Maximum atomic spin moment and gap between filled and empty levels for a set of point defects in crystals that contain scandium

The following table summarises the maximum atomic spin moment and gap between filled and empty levels obtained so far for 8 point defects in crystals that contain scandium. Every value comes from a calculation with TPSS, run in VASP. Before these calculations, the crystal structures had been relaxed with r2SCAN.

| crystal | crystal structure | defect | max. spin moment of an atom (μB) | gap between filled and empty levels (eV) |
|---|---|---|---|---|
| Sc2GaInO6 | R3 | Pb-doped, cell of 40 atoms | 0.221 | 0.160 |
| ScAl2InN4 | P3m1 | In vacancy, cell of 31 atoms | 0.476 | 0.179 |
| YSc2In3N6 | Cm | Sc vacancy (site 1 of 2), cell of 23 atoms | 0.336 | 0.000 |
| ScVO4 | I4_1/a | 25% Pb | 0.175 | 0.000 |
| ScAlN2 | Cm | Mg-doped, cell of 24 atoms | 0.311 | 0.061 |
| Sc4AlN5 | C2/m | Sc vacancy (site 1 of 2), cell of 29 atoms | 0.187 | 0.000 |
| ScAl2N3 | Cm | F interstitial, cell of 37 atoms | 0.399 | 0.521 |
| Sc3InO6 | Cm | 11.1% Zn | 0.184 | 0.019 |

The maximum atomic spin moment ranges from 0.175 μB for ScVO4 with 25% Pb up to 0.476 μB for the In vacancy in ScAl2InN4. In most cases, the crystals whose maximum atomic spin moment is larger are also those whose gap between filled and empty levels is larger.

This tendency does not hold everywhere. The Sc vacancy in YSc2In3N6 has a larger maximum atomic spin moment than Pb-doped Sc2GaInO6 (0.336 μB against 0.221 μB), yet its gap between filled and empty levels of 0.000 eV is smaller than the 0.160 eV of Pb-doped Sc2GaInO6. If we group together the 3 crystals that contain oxygen, their mean maximum atomic spin moment comes to 0.193 μB, while the other crystals average 0.342 μB.